PBEsol calculations performed in VASP provide the formation energy, c-axis lattice thermal conductivity at 300 K and density of the 8 crystals of space group P-4m2 that contain arsenic collected here.

```json
[
  {"crystal": "Li2Zn2AsP", "formation energy (eV/atom)": -0.52, "c-axis lattice thermal conductivity at 300 K (W/(m K))": 5, "density (g/cm³)": 4.315},
  {"crystal": "Ga2BiAs", "formation energy (eV/atom)": -0.07, "c-axis lattice thermal conductivity at 300 K (W/(m K))": 9, "density (g/cm³)": 6.520},
  {"crystal": "Al3GaAs2N2", "formation energy (eV/atom)": -0.45, "c-axis lattice thermal conductivity at 300 K (W/(m K))": 9, "density (g/cm³)": 4.272},
  {"crystal": "Al3InSb2As2", "formation energy (eV/atom)": -0.19, "c-axis lattice thermal conductivity at 300 K (W/(m K))": 16, "density (g/cm³)": 4.474},
  {"crystal": "Ga4AsP3", "formation energy (eV/atom)": -0.37, "c-axis lattice thermal conductivity at 300 K (W/(m K))": 34, "density (g/cm³)": 4.481},
  {"crystal": "In2AsP", "formation energy (eV/atom)": -0.19, "c-axis lattice thermal conductivity at 300 K (W/(m K))": 36, "density (g/cm³)": 5.203},
  {"crystal": "GaBAs2", "formation energy (eV/atom)": 0.01, "c-axis lattice thermal conductivity at 300 K (W/(m K))": 42, "density (g/cm³)": 5.363},
  {"crystal": "B2BiAs", "formation energy (eV/atom)": 0.49, "c-axis lattice thermal conductivity at 300 K (W/(m K))": 80, "density (g/cm³)": 7.603}
]
```

With 0.49 eV/atom, B2BiAs has the highest formation energy of all entries, whereas the formation energy of Li2Zn2AsP, -0.52 eV/atom, is the lowest. Formation energy and density are positively correlated in this set: crystals whose formation energy is higher mostly have a higher density. This does not apply to every pair. Al3GaAs2N2 has a higher formation energy than Li2Zn2AsP (-0.45 eV/atom and -0.52 eV/atom) and nevertheless a lower density (4.272 g/cm³ and 4.315 g/cm³). Separating the 3 crystals that contain phosphorus from the others gives mean formation energies of -0.36 eV/atom and -0.04 eV/atom, respectively.